**Computed surface energy and work function of films with (100) faces**

Calculations with PBEsol in Quantum ESPRESSO supplied the surface energy and work function of the 11 films with (100) faces shown in the table.

```
crystal       crystal structure    film  surface energy (J/m²)  work function (eV)
BaPtSi3(100)               I4mm   8.8 Å                  0.978               3.725
SrRuO3(100)                Pnma   5.5 Å                  1.142               4.325
ZrGeTe(100)              P4/nmm  15.5 Å                  1.354               4.191
Co2SiGe(100)               P2_1   9.0 Å                  1.754               4.595
Rh2Sn(100)                 Pnma  11.0 Å                  1.784               4.550
IrWO4(100)                 Cmmm   9.8 Å                  1.895               5.444
CoCuSi2(100)             Pmn2_1   8.5 Å                  1.980               4.787
Ni2Si(100)                 Pnma   7.4 Å                  2.139               4.761
W2MoSi6(100)               C2/m  15.7 Å                  2.767               4.531
NiRuSi2(100)               P2_1  13.7 Å                  2.810               4.461
Ta2W(100)                  Fmmm   9.7 Å                  3.442               4.043
```

The surface energy ranges from 0.978 J/m² for BaPtSi3(100) to 3.442 J/m² for Ta2W(100). In these crystals, the surface energy and the work function do not appear to be related in any clear way.